**Crystals of the CsCl type that contain palladium: calculated Fermi velocity and density of states near the Fermi level**

This table holds the Fermi velocity and density of states near the Fermi level that I calculated for 11 crystals of the CsCl type that contain palladium. The calculations were done with PBE in FLEUR MaX-R8.1. I took the crystal structures from a previous relaxation with PBEsol. The mean atomic mass is given by the formula and was not part of the calculations.

| crystal | mean Fermi velocity (×10⁵ m/s) | DOS within 0.2 eV of the Fermi level (states/eV per atom) | mean atomic mass (u) |
|---|---|---|---|
| TiPd | 3.735 | 1.489 | 77 |
| ZrPd | 4.971 | 1.149 | 99 |
| HfPd | 5.710 | 0.887 | 142 |
| ScPd | 6.239 | 0.675 | 76 |
| AuPd | 4.744 | 0.637 | 152 |
| PdSn | 8.362 | 0.448 | 113 |
| BePd | 6.016 | 0.403 | 58 |
| CaPd | 6.425 | 0.389 | 73 |
| PdSi | 9.294 | 0.341 | 67 |
| LiPd | 7.675 | 0.333 | 57 |
| AlPd | 10.553 | 0.312 | 67 |

- The highest Fermi velocity in the table belongs to AlPd (10.553 ×10⁵ m/s), the lowest to TiPd (3.735 ×10⁵ m/s).
- In most cases a higher Fermi velocity goes along with a lower density of states near the Fermi level.
- HfPd and AuPd are an exception. HfPd has the higher Fermi velocity (5.710 ×10⁵ m/s against 4.744 ×10⁵ m/s). Yet its density of states near the Fermi level is higher, at 0.887 states/eV per atom against 0.637 states/eV per atom.
- The series TiPd 3.735 ×10⁵ m/s, ZrPd 4.971 ×10⁵ m/s, HfPd 5.710 ×10⁵ m/s shows the Fermi velocity rising at each step down the group.